**Density, volume per atom and elastic constant C13 in crystals that contain zinc**

This table gives calculated values of the density, volume per atom and elastic constant C13 for 8 crystals that contain zinc. The calculations were carried out with MACE-MPA-0 in MACE 0.3.16.

| crystal | structure | density (g/cm³) | volume per atom (Å³) | C13 (GPa) |
|---|---|---|---|---|
| ZrZn2In | P4/mmm | 7.58 | 18.446 | 63 |
| Mn6Zn2BN | P4/mmm | 6.99 | 11.526 | 81 |
| ZrZn4Bi2P2 | P4/mmm | 6.59 | 23.314 | 43 |
| Zn3Cu2O5 | R3m | 5.51 | 12.149 | 91 |
| ZnCdTe2 | I-42d | 5.43 | 33.079 | 34 |
| Zn4AlGaO7 | P6_3/mmc | 5.27 | 11.406 | 103 |
| ZnBeTe2 | P3m1 | 5.20 | 26.330 | 27 |
| Zn5HgTeS5 | P3m1 | 5.07 | 22.270 | 41 |

A larger volume per atom usually goes together with a lower elastic constant C13 in this table. A case that does not fit is that of ZrZn4Bi2P2 and Zn5HgTeS5. The volume per atom is 23.314 Å³ for ZrZn4Bi2P2 and 22.270 Å³ for Zn5HgTeS5, and the elastic constant C13 is 43 GPa and 41 GPa, so the crystal with the larger volume per atom here has the higher elastic constant C13.